Listed below are the change in volume per atom, distance to the site's neighbours, substitution energy and density of states near the Fermi level of 10 cadmium-doped crystals. All values were calculated with PBE using VASP 6.6.1.

| crystal | crystal structure | defect | change in volume (%) | mean distance to neighbours (Å) | substitution energy (eV) | DOS within 0.4 eV of the Fermi level (states/eV per atom) |
|---|---|---|---|---|---|---|
| Al6CoAg3 | P3m1 | Cd-doped, cell of 30 atoms | 1.241 | 2.592 | 0.3 | 0.2 |
| ZnAl3 | Cu3Au type | Cd-doped, cell of 32 atoms | 1.384 | 2.914 | 0.5 | 0.4 |
| Hf2Al3Cu | R-3m | Cd-doped, cell of 24 atoms | 1.353 | 2.673 | 1.3 | 0.7 |
| AlFe3 | Fm-3m | Cd-doped, cell of 32 atoms | 2.100 | 2.578 | 2.5 | 1.0 |
| InNi3Bi | P-6m2 | Cd-doped, cell of 30 atoms | -0.006 | 2.796 | 0.6 | 0.7 |
| Mg2Pt | antifluorite | Cd-doped, cell of 24 atoms | 0.620 | 2.769 | 0.5 | 0.3 |
| LaAgPbSb | P4/nmm | Cd-doped, cell of 32 atoms | 0.427 | 3.270 | -0.2 | 0.6 |
| GaNi | CsCl type | Cd-doped, cell of 32 atoms | 1.536 | 2.656 | 0.8 | 0.5 |
| ZnAl4Pd | I422 | Cd-doped, cell of 24 atoms | 2.462 | 2.753 | 1.0 | 0.4 |
| La2Mg17 | P6_3/mmc | Cd-doped, cell of 38 atoms | -0.451 | 3.228 | -0.4 | 0.5 |

Where the substitution energy is higher, the change in volume per atom is usually larger too. An exception is Cd-doped InNi3Bi: its substitution energy is higher than that of Cd-doped Al6CoAg3 (0.6 eV against 0.3 eV), yet its change in volume per atom is smaller (-0.006 % against 1.241 %).

Only neutral defects are considered, and the pure elements serve as the source and sink of the exchanged atoms.